Effective electron masses for a set of crystals that contain cadmium

We consider 14 crystals that contain cadmium. Their effective electron masses, given in the table, are results of r2SCAN calculations carried out in VASP 6.6.1. The mean atomic mass requires no calculation of the kind described above, since it is fixed by the formula.

| crystal | structure | mean atomic mass (u) | electron mass (mₑ) |
|---|---|---|---|
| K2CdCl4 | I4/mmm | 47.49 | 0.506 |
| Mg3Zn2CdO6 | P3m1 | 34.34 | 0.326 |
| Mg4CdS5 | R3m | 36.99 | 0.280 |
| CdSnO3 | Pnma | 55.82 | 0.189 |
| Zn3Cd3TeS5 | P3m1 | 68.44 | 0.158 |
| ZnCdSeS | P3m1 | 72.21 | 0.140 |
| Zn4CdO5 | I-4m2 | 45.39 | 0.139 |
| Cd4TeS3 | Cm | 84.18 | 0.133 |
| Cd4TeS3 | P-43m | 84.18 | 0.129 |
| MgZn3Cd4Te5Se3 | Pm | 96.56 | 0.117 |
| Zn3CdTe2Se2 | Pm | 90.21 | 0.108 |
| Cd4Te2SeS | P-42m | 101.98 | 0.097 |
| Zn4Cd3O7 | Imm2 | 50.77 | 0.095 |
| MgCdGe2As4 | I-4 | 72.71 | 0.061 |

A general tendency may be observed here: the higher the mean atomic mass, the smaller, as a rule, the effective electron mass. One exception is Cd4TeS3 (Cm). Its mean atomic mass of 84.18 u exceeds the 50.77 u of Zn4Cd3O7, while its effective electron mass, at 0.133 mₑ, is larger than that of Zn4Cd3O7, at 0.095 mₑ. Of the crystals in the table, K2CdCl4 has the largest effective electron mass, at 0.506 mₑ, and MgCdGe2As4 the smallest, at 0.061 mₑ.

Whether each of these crystals can be made is not settled by calculations of this kind. Some of them exist only on paper.